For 8 films with (110) faces, the mean nearest-neighbour distance and surface energy were computed with CHGNet 0.3.0+D3(BJ), using the chgnet package. The results are given in the table.

| crystal | crystal structure | film | mean nearest-neighbour distance (Å) | surface energy (J/m²) |
|---|---|---|---|---|
| AlSb(110) | zinc blende | 10.9 Å | 2.627 | 0.536 |
| TaBiO4(110) | I4_1/amd | 5.3 Å | 1.928 | 0.719 |
| GaP(110) | zinc blende | 5.8 Å | 2.333 | 0.734 |
| BeSe(110) | zinc blende | 7.2 Å | 2.134 | 0.718 |
| ZnSe(110) | zinc blende | 4.0 Å | 2.394 | 0.444 |
| LiAgTe(110) | half-Heusler | 9.2 Å | 2.765 | 0.423 |
| MgSiAs2(110) | I-42d | 10.5 Å | 2.383 | 0.672 |
| Sc2Si2O7(110) | C2/m | 10.1 Å | 1.714 | 0.916 |

Sc2Si2O7(110) has the highest surface energy in the table (0.916 J/m²), and LiAgTe(110) the lowest (0.423 J/m²). The surface energy and the mean nearest-neighbour distance tend to move in opposite directions here: a higher surface energy usually comes with a smaller mean nearest-neighbour distance. Compare AlSb(110) with ZnSe(110). Although AlSb(110) has the higher surface energy (0.536 J/m² versus 0.444 J/m²), its mean nearest-neighbour distance of 2.627 Å is larger than the 2.394 Å of ZnSe(110).